Here we compare 10 crystals that contain lutetium. For each one the table gives the density, formation energy and volume per atom. The values come from PET-MAD-S 1.6 calculations in UPET.

| crystal | structure | density (g/cm³) | formation energy (eV/atom) | volume per atom (Å³) |
|---|---|---|---|---|
| LuYCl3F3 | Fmm2 | 3.342 | -3.4700 | 26.53 |
| LuGaN2 | R-3m | 10.052 | -1.1064 | 11.26 |
| LuAl8Cu4 | I4/mmm | 5.605 | -0.3265 | 14.70 |
| LuAl2 | cubic Laves | 6.612 | -0.5130 | 19.16 |
| Lu4SeS3 | Pm-3m | 9.057 | -2.0609 | 20.05 |
| Lu3YMg2 | C2 | 6.696 | 0.0511 | 27.38 |
| LuTiNbAl | Pmm2 | 7.323 | -0.0416 | 19.43 |
| Lu2Sc2As3P | I4/mmm | 6.806 | -1.6697 | 21.21 |
| LuYN2 | P-3m1 | 8.699 | -2.0633 | 13.93 |
| Lu6AuHg | Pm-3 | 12.263 | -0.2380 | 24.50 |

Compare the volume per atom with the density. No clear trend links them in this set. To find the density, divide the mean atomic mass by the volume per atom. If the mass is in u and the volume in Å³, a factor of 1.6605 converts the result to g/cm³. LuGaN2 shows the smallest volume per atom, 11.26 Å³. Lu3YMg2 shows the largest, 27.38 Å³.